**Birefringence and linear thermal expansion coefficient at 300 K for a set of crystals of space group P4/mmm**

Calculations with PBEsol in VASP gave the birefringence and linear thermal expansion coefficient at 300 K of 6 crystals of space group P4/mmm, which are listed in the table. Mean atomic masses were taken from the formulas, not from the calculations.

| crystal | birefringence, extraordinary less ordinary index | mean atomic mass (u) | linear thermal expansion at 300 K (×10⁻⁶/K) |
|---|---|---|---|
| SrCaO2 | 0.001 | 40 | 14.8 |
| BaSrCl4 | 0.006 | 61 | 22.7 |
| Li4SeS | 0.001 | 23 | 22.9 |
| NaAgCl2 | 0.007 | 50 | 35.1 |
| CsRbCl2 | 0.000 | 72 | 38.1 |
| CsRbI2 | 0.000 | 118 | 41.7 |

Where the mean atomic mass was higher, the linear thermal expansion coefficient at 300 K was mostly larger too. SrCaO2 and Li4SeS did not fit this. The mean atomic mass of SrCaO2 was higher (40 u against 23 u), but its linear thermal expansion coefficient at 300 K, 14.8 ×10⁻⁶/K, was smaller than the 22.9 ×10⁻⁶/K of Li4SeS. The linear thermal expansion coefficient at 300 K was largest for CsRbI2 and smallest for SrCaO2, with values of 41.7 ×10⁻⁶/K and 14.8 ×10⁻⁶/K.